Crystals of space group I-42d that contain selenium: lattice parameter c, formation energy and mean nearest-neighbour distance

The table lists lattice parameter c, formation energy and mean nearest-neighbour distance for 11 crystals of space group I-42d that contain selenium. All values were calculated with MACE-MPA-0 in MACE 0.3.16.

```
crystal    c (Å)  formation energy (eV/atom)  mean nearest-neighbour distance (Å)
KInSe2    9.5729                      -0.896                               2.7897
NaGaSe2   9.6972                      -0.873                               2.5595
AlAgSe2  10.9255                      -0.632                               2.4922
AlAuSe2  10.9812                      -0.481                               2.4857
LiGaSe2  11.0530                      -0.927                               2.4807
AlCuSe2  11.1630                      -0.638                               2.4343
GaCuSe2  11.2982                      -0.495                               2.4425
LiInSe2  11.7904                      -0.889                               2.5814
InCuSe2  11.8499                      -0.449                               2.4989
TlCuSe2  11.9250                      -0.239                               2.5129
InAgSe2  11.9719                      -0.439                               2.6559
```

The highest formation energy in the table belongs to TlCuSe2, at -0.239 eV/atom, and the lowest to LiGaSe2, at -0.927 eV/atom. As a rule, the entries with a larger lattice parameter c are also those with a higher formation energy. LiInSe2 and AlAuSe2 go against this: LiInSe2 has the larger lattice parameter c of the two (11.7904 Å against 10.9812 Å), yet its formation energy is lower, -0.889 eV/atom against -0.481 eV/atom. Another case runs against the tendency. The lattice parameter c of LiGaSe2 (11.0530 Å) is larger than that of NaGaSe2 (9.6972 Å), whereas the formation energy of LiGaSe2 (-0.927 eV/atom) is lower than the formation energy of NaGaSe2 (-0.873 eV/atom). Averaged over the 4 crystals that contain copper, the formation energy is -0.455 eV/atom. The remaining crystals average -0.734 eV/atom. The formation energy increases step by step along AlCuSe2 -0.638 eV/atom, AlAgSe2 -0.632 eV/atom, AlAuSe2 -0.481 eV/atom, in which a single element moves down its group.